Calculated Young's modulus, volume per atom and maximum zone-centre phonon frequency without LO shift of crystals that contain platinum

Below are 8 crystals that contain platinum. For each one, MACE 0.3.16 calculations at the MACE-MPA-0+D3(BJ) level give the Young's modulus, volume per atom and maximum zone-centre phonon frequency without LO shift shown.

```
crystal     structure  Young's modulus (GPa)  volume per atom (Å³)  max. phonon at Γ, no LO shift (cm⁻¹)
HfPtSe4          P2/m                  46.37                  22.7                                   206
Pt2SnSe3S3         Cm                  60.48                  21.4                                   326
ZrPtS4           P2/m                  56.45                  20.3                                   328
HfPtS4           P2/m                  59.86                  19.9                                   340
TiPtSe2S2        P2/m                  52.57                  19.5                                   307
TiPtS4           P2/m                  53.25                  18.8                                   322
Ca2PtO4          Pbam                 143.60                  12.5                                   538
Ca2TiPtO6        C2/m                 214.25                  11.3                                   732
```

You can see a tendency for the Young's modulus to be higher where the maximum zone-centre phonon frequency without LO shift is higher. Compare ZrPtS4 and Pt2SnSe3S3: the maximum zone-centre phonon frequency without LO shift is 328 cm⁻¹ for ZrPtS4 and 326 cm⁻¹ for Pt2SnSe3S3, while the Young's modulus is 56.45 GPa and 60.48 GPa. So ZrPtS4 has the higher maximum zone-centre phonon frequency without LO shift but a lower Young's modulus. Only one element changes in TiPtS4 53.25 GPa, ZrPtS4 56.45 GPa, HfPtS4 59.86 GPa, moving down its group, and each step raises the Young's modulus. Averaged over the 5 crystals that contain sulfur, the Young's modulus comes to 56.52 GPa. The other crystals give a mean of 134.74 GPa. The Young's modulus is highest for Ca2TiPtO6, at 214.25 GPa, and lowest for HfPtSe4, at 46.37 GPa.